Here are defect formation energy and outward shift of the neighbours for 13 zinc vacancies. Every value was calculated with r2SCAN, using VASP.

```
crystal	crystal structure	defect	defect formation energy (eV)	mean outward shift of neighbours (Å)
Zn5Cd	P-6m2	Zn vacancy (site 2 of 3), cell of 23 atoms	0.211	-0.1
CaZn2P2	P-3m1	Zn vacancy, cell of 29 atoms	2.471	0.0
ZnGeN2	R-3m	Zn vacancy, cell of 27 atoms	2.606	0.1
ZnS	P6_3mc	Zn vacancy (site 2 of 4), cell of 47 atoms	2.665	0.0
Zn4TeSe3	P-43m	Zn vacancy, cell of 31 atoms	3.174	-0.1
ZnGeP2	I-42d	Zn vacancy, cell of 31 atoms	3.378	-0.1
ZnCdSe2	R3m	Zn vacancy, cell of 27 atoms	3.691	0.0
MgZnSe2	P3m1	Zn vacancy (site 2 of 3), cell of 35 atoms	3.996	0.0
Zn5CdSe3S3	P3m1	Zn vacancy (site 3 of 5), cell of 35 atoms	4.335	0.1
MgZn5O6	C222	Zn vacancy (site 2 of 3), cell of 23 atoms	6.027	0.2
MgZn2O3	P3m1	Zn vacancy (site 4 of 4), cell of 35 atoms	6.101	0.2
MgZn3O4	P3m1	Zn vacancy (site 1 of 3), cell of 31 atoms	6.138	0.2
MgZn4O5	Cm	Zn vacancy (site 3 of 4), cell of 29 atoms	6.256	0.2
```

Crystals with a higher defect formation energy mostly have a larger outward shift of the neighbours as well, though not in every case. An exception shows up with the Zn vacancy in ZnGeP2, whose defect formation energy of 3.378 eV is higher than that of the Zn vacancy in CaZn2P2 (2.471 eV). Its outward shift of the neighbours, -0.1 Å, is nonetheless smaller than the 0.0 Å of the Zn vacancy in CaZn2P2.

If you take the 4 crystals that contain oxygen, their defect formation energy averages 6.130 eV, while the rest come to 2.947 eV. Of all entries, the Zn vacancy in MgZn4O5 shows the highest defect formation energy, 6.256 eV, and the Zn vacancy in Zn5Cd the lowest, 0.211 eV. Each defect is neutral, and the energies assume atoms are exchanged with the pure elements.